## Minimum direct gaps of crystals of space group P3m1

For 7 crystals of space group P3m1, minimum direct gaps were calculated with r2SCANh, using VASP 6.6.1. The results are tabulated below. Before this step, each structure was relaxed with PBE+D3(BJ). The mass column is derived from the formula alone.

| crystal | mean atomic mass (u) | minimum direct gap (eV) |
|---|---|---|
| YAlO3 | 32.78 | 4.60 |
| LaAlO3 | 42.78 | 4.11 |
| Zn2PI | 72.16 | 1.79 |
| GaIn3Se2S2 | 79.53 | 1.61 |
| Zn2AsI | 83.15 | 1.26 |
| CuSbPBr | 74.05 | 1.25 |
| Zn2SbI | 94.86 | 0.29 |

At the top of the minimum direct gap range is YAlO3 with 4.60 eV. At the bottom is Zn2SbI with 0.29 eV. In most pairs of crystals, the one with the higher mean atomic mass has the smaller minimum direct gap. GaIn3Se2S2 and CuSbPBr break the pattern. Mean atomic mass: 79.53 u for GaIn3Se2S2, 74.05 u for CuSbPBr. Minimum direct gap: 1.61 eV for GaIn3Se2S2, 1.25 eV for CuSbPBr, so the minimum direct gap of GaIn3Se2S2 is larger.